This table holds calculated shear modulus and bulk modulus of 11 crystals that contain nitrogen. Method: PET-OMat-S, program: UPET.

| crystal | structure | shear modulus (GPa) | bulk modulus (GPa) |
|---|---|---|---|
| Co2BrN | P3m1 | 28.26 | 50.3 |
| Al7InP4N4 | Cm | 59.63 | 114.0 |
| Al2GaIn3N6 | Cm | 78.43 | 143.8 |
| Al2Ga2PN3 | Pm | 82.36 | 134.1 |
| YIn7N8 | P4/mmm | 93.25 | 155.6 |
| Ti2AlN | P6_3/mmc | 107.87 | 144.7 |
| YSc4N5 | Immm | 140.61 | 183.1 |
| Zr3CN2 | P-3m1 | 140.81 | 225.4 |
| ZrCr4Mo3N8 | Cm | 176.35 | 274.0 |
| CrMoN2 | P3m1 | 196.63 | 305.1 |
| Ta3NbN4 | Imm2 | 218.74 | 337.0 |

- Ta3NbN4 has the highest shear modulus in the table, 218.74 GPa, and Co2BrN the lowest, 28.26 GPa.
- A higher bulk modulus is mostly found in crystals whose shear modulus is higher.
- An exception: Al2Ga2PN3 has a higher shear modulus than Al2GaIn3N6 (82.36 GPa against 78.43 GPa), while its bulk modulus is lower (134.1 GPa against 143.8 GPa).
- Split by whether they contain aluminium, the crystals give mean shear modulus values of 82.07 GPa (4 crystals) and 142.09 GPa (the rest).